Below are calculated net spin moment per atom, mean nearest-neighbour distance and band gap for 9 crystals that contain caesium. The method throughout is PBE, and the code is the unnamed code.

```
crystal     structure  net moment per atom (μB)  mean nearest-neighbour distance (Å)  band gap (eV)
CsCoCl3      P6_3/mmc                     0.600                                2.692           0.00
Cs2CoNiCl6      P-3m1                     0.500                                2.681           0.56
Cs3FeF6         Fm-3m                     0.500                                2.352           1.60
CsNiCl3      P6_3/mmc                     0.400                                2.673           1.27
CsRbNi2Cl6      P-6m2                     0.400                                2.658           1.22
Cs2TlMoF6       Fm-3m                     0.300                                2.401           1.80
Cs2HgMoF6       Fm-3m                     0.200                                2.402           0.00
Cs3CeF6         Fm-3m                     0.100                                2.625           0.17
Cs4PtRhF12      P-3m1                     0.056                                2.234           0.00
```

We see no clear connection between the band gap and the net spin moment per atom in these crystals.